Computed density of states near the Fermi level, degree of spin polarisation near the Fermi level and maximum atomic spin moment in crystals of two elements

In this table you will find 12 crystals of two elements. I computed their density of states near the Fermi level, degree of spin polarisation near the Fermi level and maximum atomic spin moment with PW91, running GPAW. For the structures I relied on a prior relaxation with LDA, a separate method from the one behind these numbers.

| crystal | structure | DOS within 0.2 eV of the Fermi level (states/eV per atom) | degree of spin polarisation (%) | max. spin moment of an atom (μB) |
|---|---|---|---|---|
| NiPt | R-3m | 1.4 | 61.4 | 0.8 |
| NiPd | R-3m | 1.5 | 75.1 | 0.8 |
| MnSi | P2_13 | 0.7 | 35.0 | 0.9 |
| MnFe | CsCl type | 1.0 | 55.8 | 1.6 |
| FeNi | CsCl type | 1.5 | 78.3 | 2.6 |
| FeCo | CsCl type | 0.8 | 60.4 | 2.7 |
| FePt | CsCl type | 1.3 | 79.5 | 2.9 |
| Fe4N | Pm-3m | 1.0 | 14.0 | 2.9 |
| FePd | CsCl type | 1.3 | 83.6 | 2.9 |
| Fe4C | Pm-3m | 1.1 | 50.5 | 2.9 |
| Fe4P | Pm-3m | 1.2 | 33.3 | 3.1 |
| Fe4As | Pm-3m | 1.1 | 70.5 | 3.2 |

Here maximum atomic spin moment and density of states near the Fermi level do not follow each other in any obvious way.